The table summarizes r2SCAN results from VASP 6.6.1 for the maximum gap near the Fermi level, distance to the site's neighbours and change in volume per atom of 13 point defects in crystals that contain tin.

| crystal | crystal structure | defect | max. gap near the Fermi level (eV) | mean distance to neighbours (Å) | change in volume (%) |
|---|---|---|---|---|---|
| SiGe2SnO8 | C2/m | 4.17% Cl | 2.347 | 2.31 | 6.37 |
| Sr2ZrSnO6 | I4/m | 16.7% N | 3.271 | 2.12 | 2.16 |
| Si2GeSnO8 | Cmm2 | 6.25% H | 2.292 | 1.99 | 1.67 |
| Si6SnC7 | R3m | 5.56% Ga | 1.549 | 2.03 | 0.69 |
| SiSn6O8 | F-43m | Pb-doped, cell of 30 atoms | 1.596 | 2.23 | 0.56 |
| Cs2SnCl6 | Fm-3m | Te-doped, cell of 36 atoms | 2.708 | 2.55 | 0.53 |
| GeSn2Te2Se | P3m1 | Tl-doped, cell of 24 atoms | 0.396 | 3.09 | 0.27 |
| Si5SnN8 | Pm | Se-doped, cell of 28 atoms | 0.732 | 2.30 | 0.13 |
| BeSnAs2 | I-42d | 10% In | 1.000 | 2.62 | −0.17 |
| TiSnS4 | I-4 | Al-doped, cell of 30 atoms | 1.341 | 2.25 | −1.34 |
| Sn3N4 | P6_3/m | Ga-doped, cell of 28 atoms | 0.868 | 1.94 | −1.45 |
| Cu2ZnSnS4 | I-4 | Ga-doped, cell of 32 atoms | 0.653 | 2.30 | −1.76 |
| Si5Ge6Sn | P3m1 | B-doped, cell of 48 atoms | 0.311 | 2.18 | −1.77 |

No obvious connection between the distance to the site's neighbours and the maximum gap near the Fermi level emerges from these values. Although SiGe2SnO8 with 4.17% Cl and Ga-doped Cu2ZnSnS4 are almost identical in distance to the site's neighbours (2.31 Å versus 2.30 Å), they differ noticeably in maximum gap near the Fermi level (2.347 eV versus 0.653 eV). At one end of the range sits Tl-doped GeSn2Te2Se, with a distance to the site's neighbours of 3.09 Å. At the other end is Ga-doped Sn3N4, with 1.94 Å.